Calculated density of states near the Fermi level and work function for films that contain tungsten

The table lists density of states near the Fermi level and work function for 7 films that contain tungsten, calculated with PW91 in Quantum ESPRESSO. Before the calculations, each structure was relaxed with PBE.

```
crystal      crystal structure                    film  DOS within 0.2 eV of the Fermi level (states/eV per atom)  work function (eV)
TaWN2(010)              Pmc2_1                  17.5 Å                                                       0.42                 4.4
TiCu2W(001)                  –  12 Å, W at the surface                                                       0.92                 5.0
TaW(010)                     –  9 Å, Ta at the surface                                                       0.81                 4.8
TaWMo2(010)               Cmm2                  11.4 Å                                                       0.74                 4.6
WC(11-20)              WC type                   8.8 Å                                                       0.40                 4.7
Nb3W(110)                Fm-3m                   4.6 Å                                                       1.39                 4.4
TaNbW2(010)                  –  9 Å, Nb at the surface                                                       0.79                 4.7
```

The density of states near the Fermi level is highest for Nb3W(110), at 1.39 states/eV per atom, and lowest for WC(11-20), at 0.40 states/eV per atom. There is no evident relation between the density of states near the Fermi level and the work function among the crystals listed.